# Calculated elastic constant C13, volume per atom and elastic constant C11 for crystals of space group P3m1

The table lists the elastic constant C13, volume per atom and elastic constant C11 of 10 crystals of space group P3m1, calculated with SevenNet-l3i5 in SevenNet 0.13.0.

```
crystal     C13 (GPa)  volume per atom (Å³)  C11 (GPa)
Fe3Co10Pt         2.2                 11.14     192.42
GaInSbAs         28.4                 29.67      68.03
Mg2Cd2SeS3       35.2                 25.53      73.74
Al2GaInP4        37.0                 22.13     120.87
HfSiSnC          53.7                 19.34     165.72
NiPt4Ge5        105.4                 17.44     107.73
NbVSi3C5        132.9                 11.42     298.95
Ti2NbP2C        148.6                 13.78     238.17
Al2WMoN4        181.6                 11.50     266.72
TaWC            184.7                 13.54     303.62
```

The highest elastic constant C11 belongs to TaWC, at 303.62 GPa, while GaInSbAs has the lowest, at 68.03 GPa. As a tendency, the elastic constant C11 decreases as the volume per atom increases, so crystals with a larger volume per atom mostly show a lower elastic constant C11. An exception is TaWC, whose volume per atom of 13.54 Å³ is larger than that of Fe3Co10Pt (11.14 Å³), while its elastic constant C11, 303.62 GPa, is higher than that of Fe3Co10Pt, 192.42 GPa. Taking the 4 crystals that contain carbon separately, their mean elastic constant C11 is 251.62 GPa, compared with 138.25 GPa for the remaining crystals.